## Films with (0001) faces that contain oxygen: band gap and net spin moment per atom

Listed below are 7 films with (0001) faces that contain oxygen. Their band gap and net spin moment per atom were calculated in the unnamed code with PBEsol.

| crystal | crystal structure | film | band gap (eV) | net moment per atom (μB) |
|---|---|---|---|---|
| V2O3(0001) | R-3c | 9.5 Å | 0.00 | 0.52 |
| TiNiO3(0001) | R-3 | 9.0 Å | 0.54 | 0.40 |
| Gd2SO2(0001) | – | 12 Å, S at the surface | 1.66 | 2.80 |
| Gd2O3(0001) | P-3m1 | 17.5 Å | 2.97 | 2.80 |
| Fe2O3(0001) | R-3c | 6.6 Å | 0.00 | 0.93 |
| Gd2SeO2(0001) | – | 12 Å, Se at the surface | 0.73 | 2.80 |
| TiFeO3(0001) | R-3 | 9.2 Å | 0.00 | 0.80 |

Where net spin moment per atom is larger, band gap is mostly larger as well. Fe2O3(0001) and TiNiO3(0001) go against this. Fe2O3(0001) has the larger net spin moment per atom (0.93 μB against 0.40 μB) but a smaller band gap (0.00 eV against 0.54 eV).